## Table of band gaps for crystals of two elements

We ran r2SCAN0 calculations in VASP on 16 crystals of two elements, and the table shows the resulting band gaps. Structure relaxation was done separately with HSE06 before the calculations shown here. While the other values are calculated, the mean atomic mass is read off from the composition given by the formula.

```
crystal     structure  mean atomic mass (u)  band gap (eV)
HgTe           P3_221                164.09           2.15
HfO2         P4_2/nmc                 70.16           7.49
Ta2O5            C2/c                 63.13           5.74
Ta2O5            Pbam                 63.13           5.55
Ta2O5            Cmmm                 63.13           4.69
WO3         ReO3 type                 57.96           2.64
In2O3            R-3c                 55.53           3.88
SnO2            I-42d                 50.24           5.20
GeO2            I-42d                 34.88           6.96
CaF2         fluorite                 26.02          10.45
Mg2Si    antifluorite                 25.56           1.35
CaC2         P4_2/mnm                 21.37           4.17
SiC               R3m                 20.05           3.92
SiO2            I-42d                 20.03           8.66
MgC2         P4_2/mnm                 16.11           4.73
CaH2         fluorite                 14.03           2.03
```

The largest band gap in the table belongs to CaF2 (10.45 eV), and the smallest to Mg2Si (1.35 eV). Knowing the band gap of a crystal here does not tell you much about its mean atomic mass, since the two are not related in any obvious way. A clean trend appears in the series SiO2 8.66 eV, GeO2 6.96 eV, SnO2 5.20 eV: as one element is exchanged for the next one down its group, the band gap goes down at each step.